Here are the calculated minimum direct gaps for 12 crystals that contain silicon, obtained with PBE in FLEUR. The structures used here were relaxed beforehand with PBEsol. The mean atomic masses are taken from the formulas and were not calculated.

| crystal | structure | minimum direct gap (eV) | mean atomic mass (u) |
|---|---|---|---|
| SiGe | Ama2 | 0.4 | 50.4 |
| SnSiO4 | Pnc2 | 2.5 | 35.1 |
| SiGe | Imm2 | 0.5 | 50.4 |
| SiO2 | P6_222 | 5.8 | 20.0 |
| CrSi2 | P6_422 | 0.5 | 36.1 |
| TiSiC2 | P-4m2 | 0.4 | 25.0 |
| Si5Ge | I-4m2 | 0.6 | 35.5 |
| Si7Sn | Amm2 | 0.3 | 39.4 |
| Si2SnC3 | Imm2 | 1.2 | 35.2 |
| Si5Ge | C2/m | 0.7 | 35.5 |
| Si4SnC5 | I-4 | 2.1 | 29.1 |
| CrSi2 | P6_222 | 0.5 | 36.1 |

Of the crystals in the table, SiO2 has the largest minimum direct gap, 5.8 eV, and Si7Sn the smallest minimum direct gap, 0.3 eV. As a tendency, a larger minimum direct gap goes with a lower mean atomic mass. Not every pair follows the tendency. Si5Ge (I-4m2) has a larger minimum direct gap than TiSiC2 (0.6 eV against 0.4 eV), yet its mean atomic mass of 35.5 u is higher than the 25.0 u of TiSiC2.